## Point defects in crystals that contain sulfur, calculated gap between filled and empty levels and maximum shift of a host atom

13 point defects in crystals that contain sulfur. Columns: gap between filled and empty levels and maximum shift of a host atom. Values calculated with PBE, run in VASP.

| crystal | crystal structure | defect | gap between filled and empty levels (eV) | max. shift of a host atom (Å) |
|---|---|---|---|---|
| AgGaS2 | I-42d | Ag interstitial, cell of 33 atoms | 0.000 | 1.757 |
| Zn3TeSeS | P3m1 | S vacancy, +0.75% biaxial strain in the (0001) plane, cell of 23 atoms | 0.661 | 0.737 |
| In5CuSe4S4 | Cmm2 | S vacancy (next to 1 Cu and 2 In), cell of 27 atoms | 0.000 | 0.644 |
| Cd4TeSe2S | P3m1 | Cd-on-Se antisite (site 2 of 2), cell of 32 atoms | 0.201 | 0.643 |
| Zn2CdS3 | P3m1 | S vacancy (site 4 of 6), cell of 35 atoms | 1.566 | 0.507 |
| Sn3Te2S | P-3m1 | Te vacancy, cell of 23 atoms | 0.120 | 0.497 |
| Na2ZnS2 | Ibam | S vacancy, cell of 29 atoms | 1.611 | 0.454 |
| GeSb2Te2S2 | – | Te-on-S antisite (3-fold site), sheet, cell of 28 atoms | 0.135 | 0.424 |
| CsSb2S4 | P-1 | S vacancy (site 4 of 4), cell of 27 atoms | 1.331 | 0.382 |
| Pb5SeS4 | C2/m | S-on-Pb antisite (next to 4 S and 2 Se), cell of 30 atoms | 0.469 | 0.304 |
| Ce2TeS2 | P-3m1 | Te vacancy, cell of 29 atoms | 0.000 | 0.250 |
| Sn4Te2SeS | P2/m | S-on-Te antisite (site 1 of 2), −1.5% biaxial strain in the (001) plane, cell of 32 atoms | 0.000 | 0.175 |
| Mg4TeSeS2 | P3m1 | Te-on-Se antisite, cell of 32 atoms | 1.388 | 0.164 |

The Ag interstitial in AgGaS2 has the largest maximum shift of a host atom in the table, 1.757 Å. The Te-on-Se antisite in Mg4TeSeS2 has the smallest, 0.164 Å. In this set, gap between filled and empty levels does not follow maximum shift of a host atom in any clear way.